Calculations with PBE in VASP 6.6.1 give the density of states near the Fermi level and work function of the 7 films with (10-10) faces listed here.

```
crystal,crystal structure,film,DOS within 0.2 eV of the Fermi level (states/eV per atom),work function (eV)
PtSb(10-10),–,"11 Å, Sb at the surface",0.459,4.48
TiAl(10-10),P-3m1,5.1 Å,1.272,4.17
NbReSi(10-10),P-62m,17.8 Å,0.570,4.44
Co(10-10),hcp,13.0 Å,0.947,4.71
TiReSi(10-10),P-62m,13.8 Å,0.599,4.51
PdTe2(10-10),CdI2 type,14.1 Å,0.389,4.77
Nb2InN3(10-10),–,"8 Å, In at the surface",0.331,3.93
```

Of the crystals in the table, PdTe2(10-10) has the largest work function at 4.77 eV, and Nb2InN3(10-10) has the smallest, at 3.93 eV. There is no obvious connection here between the work function and the density of states near the Fermi level.